**Computed electronic permittivity, volume per atom and band gap of crystals that contain chlorine**

Calculations with r2SCAN in the unnamed code give the electronic permittivity, volume per atom and band gap of 9 crystals that contain chlorine. The table collects the results.

| crystal | structure | electronic relative permittivity | volume per atom (Å³) | band gap (eV) |
|---|---|---|---|---|
| CsCl | CsCl type | 2.70 | 35.49 | 5.9 |
| K2BrCl | P4/mmm | 2.34 | 33.74 | 5.4 |
| Cs2PtCl6 | Fm-3m | 3.00 | 30.68 | 2.3 |
| K4Br3Cl | Im-3m | 2.67 | 30.34 | 5.0 |
| AgCl | P6_3/mmc | 3.73 | 25.30 | 1.8 |
| Ag2BrCl | P4/mmm | 4.87 | 22.81 | 1.2 |
| AcClO | P4/nmm | 3.77 | 21.57 | 4.8 |
| LaClO | P4/nmm | 4.04 | 19.65 | 4.6 |
| Li2BrCl | P4/mmm | 3.02 | 18.71 | 6.4 |

The electronic permittivity and the volume per atom tend to move in opposite directions. Where the electronic permittivity is higher, the volume per atom is mostly smaller. Compare Ag2BrCl and Li2BrCl. The electronic permittivity of Ag2BrCl is higher, at 4.87 against 3.02. Yet its volume per atom is larger: 22.81 Å³ against 18.71 Å³. Take Cs2PtCl6, with an electronic permittivity of 3.00, and Li2BrCl, with 3.02. The two are close. The volume per atom, at 30.68 Å³ and 18.71 Å³, is not. At the top of the range lies Ag2BrCl, with an electronic permittivity of 4.87. At the bottom lies K2BrCl, with 2.34.